For each of 11 bismuth-doped crystals, we calculated the change in volume per atom, substitution energy and maximum gap near the Fermi level with PBE, using VASP.

```
crystal,crystal structure,defect,change in volume (%),substitution energy (eV),max. gap near the Fermi level (eV)
TiGeO4,Pnc2,"Bi-doped, cell of 24 atoms",5.65,7.391,0.98
Ba2SrTi3O9,P3m1,"Bi-doped, cell of 30 atoms",5.10,7.549,1.55
Si2N2O,Cmc2_1,"Bi-doped, cell of 30 atoms",4.60,7.062,3.00
MgZnO2,P4/mmm,"Bi-doped, +3% biaxial strain in the (001) plane, cell of 32 atoms",4.41,3.858,1.08
SiO2,P6_322,"Bi-doped, cell of 36 atoms",3.96,7.111,4.43
AlGaCdS4,P2,"Bi-doped, cell of 28 atoms",3.53,2.324,1.28
SiGeSnN4,Pm,"Bi-doped, cell of 28 atoms",3.09,3.967,0.53
CaLa2SnO6,R-3,"Bi-doped, cell of 40 atoms",2.75,2.868,1.84
Si7Sn,P-43m,"Bi-doped, cell of 32 atoms",2.18,1.306,0.22
HfSnO4,Cmmm,"Bi-doped, +1.6% biaxial strain in the (100) plane, cell of 24 atoms",1.55,2.255,1.50
MgTe,wurtzite,"Bi-doped, −0.5% biaxial strain in the (0001) plane, cell of 36 atoms",0.78,2.670,1.67
```

On the whole, the higher the substitution energy, the larger the change in volume per atom. The rule does not hold for every pair. Although Bi-doped CaLa2SnO6 has the higher substitution energy (2.868 eV, compared with 2.324 eV for Bi-doped AlGaCdS4), its change in volume per atom of 2.75 % is smaller than the 3.53 % of Bi-doped AlGaCdS4. At the two ends of the change in volume per atom range stand Bi-doped TiGeO4, at the top with 5.65 %, and Bi-doped MgTe, at the bottom with 0.78 %. The defect energies are given for neutral defects, with atoms exchanged with the pure elements.